**Estimated Vickers hardness and elastic constant C33 of crystals that contain boron**

Here is a table of 6 crystals that contain boron with their estimated Vickers hardness and elastic constant C33, all calculated with r2SCAN in GPAW 26.7.0.

```
crystal  structure  estimated Vickers hardness (GPa)  C33 (GPa)
BP        wurtzite                              26.3      477.8
B2AsP        P-4m2                              23.2      324.4
B2SbAs       P-4m2                              16.6      242.3
GaBP2        P-4m2                              12.9      237.8
Ga2BP3        P3m1                              10.1      250.3
Ga5BAs6       P3m1                               7.5      176.1
```

If you compare estimated Vickers hardnesses and elastic constants C33, the crystals with the higher estimated Vickers hardnesses mostly also have the higher elastic constants C33. An example that does not fit is B2SbAs against Ga2BP3: 16.6 GPa against 10.1 GPa in estimated Vickers hardness, but 242.3 GPa against 250.3 GPa in elastic constant C33, so the elastic constant C33 of B2SbAs is lower. BP has the highest elastic constant C33, at 477.8 GPa, while Ga5BAs6 has the lowest, at 176.1 GPa. Averaged over the 3 entries that contain gallium, the elastic constant C33 is 221.4 GPa, compared with 348.2 GPa for the remaining ones.